Crystals that contain arsenic: density and formation energy from calculation

Listed here are 13 crystals that contain arsenic together with their density and formation energy, which were obtained from r2SCAN calculations in VASP. The mean atomic mass is not a calculated result but follows directly from the chemical formula.

```
crystal        structure  density (g/cm³)  mean atomic mass (u)  formation energy (eV/atom)
Ga4AsPN2           I-42m            5.362                    52                     -0.2819
InCdAsTe             R3m            5.632                   107                     -0.4354
TaNb3Bi2As2         Pmm2           10.504                   128                     -0.1500
TaNbAsP               Pc            9.467                    95                     -0.8723
GaInAs2            Fd-3m            6.632                    84                     -0.0813
In5SbAs4             R3m            5.547                   100                     -0.3463
Bi3As5Te6             Pm            6.887                   126                     -0.0231
Al2AsP             F-43m            3.067                    40                     -0.6819
Al2Ga3InAs3N3       P31m            5.255                    54                     -0.4375
MgSnAsP              R3m            3.913                    62                     -0.3758
AuAsS               Pnma            7.402                   101                      0.0141
K4ZnAs2           C222_1            2.635                    53                     -0.5791
CsRb3As4O8            Pm            4.122                    51                     -1.6668
```

- Among these crystals, TaNb3Bi2As2 has the highest density, 10.504 g/cm³, and K4ZnAs2 the lowest density, 2.635 g/cm³.
- There is a general tendency for the mean atomic mass to be higher where the density is higher.
- One deviation concerns Ga4AsPN2 and MgSnAsP, where the density is higher for Ga4AsPN2 (5.362 g/cm³, compared with 3.913 g/cm³ for MgSnAsP) but the mean atomic mass of Ga4AsPN2 (52 u) is lower than that of MgSnAsP (62 u).
- Because density equals the mean atomic mass divided by the volume per atom, MgSnAsP can be less dense than Ga4AsPN2 while having heavier atoms. Each atom of MgSnAsP occupies 26.41 Å³ against 15.98 Å³, and this accounts for the difference.